### Band gap and surface energy, computed for films with (10-10) faces

CP2K calculations with LDA supplied the band gap and surface energy of the 15 films with (10-10) faces tabulated below.

| crystal | crystal structure | film | band gap (eV) | surface energy (J/m²) |
|---|---|---|---|---|
| Cs2ZrF6(10-10) | P-3m1 | 16.1 Å | 6.834 | 0.3 |
| Na3Bi(10-10) | P6_3/mmc | 14.0 Å | 0.000 | 0.7 |
| AlGaCu2O4(10-10) | P-3m1 | 12.6 Å | 0.926 | 1.1 |
| SiC(10-10) | NiAs type | 9.9 Å | 0.000 | 3.6 |
| Ni3Sn(10-10) | P6_3/mmc | 9.1 Å | 0.000 | 1.7 |
| MgTe(10-10) | NiAs type | 14.5 Å | 0.995 | 0.6 |
| ZrN(10-10) | NiAs type | 5.5 Å | 0.000 | 2.5 |
| NiSb(10-10) | NiAs type | 10.2 Å | 0.000 | 1.1 |
| AlP(10-10) | wurtzite | 16.7 Å | 1.726 | 1.0 |
| InN(10-10) | wurtzite | 9.2 Å | 0.345 | 1.5 |
| Al2Ni(10-10) | P-3m1 | 12.0 Å | 0.000 | 1.4 |
| CdCN2(10-10) | R-3m | 6.1 Å | 0.552 | 0.9 |
| ZnSe(10-10) | wurtzite | 6.9 Å | 1.854 | 0.5 |
| CuO(10-10) | wurtzite | 5.4 Å | 0.000 | 0.9 |
| VMoN2(10-10) | P-3m1 | 7.3 Å | 0.000 | 2.7 |

In most cases, a crystal whose surface energy is higher has a smaller band gap. Against the trend, AlGaCu2O4(10-10) combines a higher surface energy than Na3Bi(10-10) (1.1 J/m² versus 0.7 J/m²) with a larger band gap (0.926 eV versus 0.000 eV). The surface energy ranges from 0.3 J/m² for Cs2ZrF6(10-10) to 3.6 J/m² for SiC(10-10).